The table lists the mean nearest-neighbour distance, minimum direct gap, electron affinity and ionisation energy of 11 films that contain oxygen, calculated with r2SCAN in the unnamed code.

```
crystal,crystal structure,film,mean nearest-neighbour distance (Å),minimum direct gap (eV),electron affinity (eV),ionisation energy (eV)
KClO3(010),P2_1/m,8.4 Å,1.732,5.6,1.211,6.86
MgO(11-20),wurtzite,6.6 Å,1.916,3.7,2.158,5.87
Y2ScAlO6(11-20),P-6m2,5.3 Å,1.962,3.5,1.575,5.03
TeO2(100),P4_12_12,9.7 Å,1.864,3.4,2.672,6.01
Ta2O5(100),Cmmm,5.8 Å,1.912,3.3,3.576,6.36
MgAlInO4(11-20),R3m,8.3 Å,1.908,2.5,3.487,5.92
GeO2(110),rutile,12.5 Å,1.839,2.3,5.990,8.27
TaVO5(100),Pmn2_1,9.4 Å,1.753,2.1,4.903,6.85
Mg2ZnO3(001),Immm,9.1 Å,2.028,1.9,2.546,4.45
ScIn2Cu3O6(010),C2/m,4.9 Å,1.874,1.0,3.637,4.55
Ca2PtO4(100),Pbam,14.3 Å,2.101,0.9,3.595,4.36
```

The highest ionisation energy in the table belongs to GeO2(110), at 8.27 eV, and the lowest to Ca2PtO4(100), at 4.36 eV. Crystals with a larger mean nearest-neighbour distance mostly have a lower ionisation energy. The tendency fails for MgO(11-20) and ScIn2Cu3O6(010). Although MgO(11-20) has the larger mean nearest-neighbour distance, 1.916 Å against 1.874 Å, its ionisation energy of 5.87 eV is higher than the 4.55 eV of ScIn2Cu3O6(010).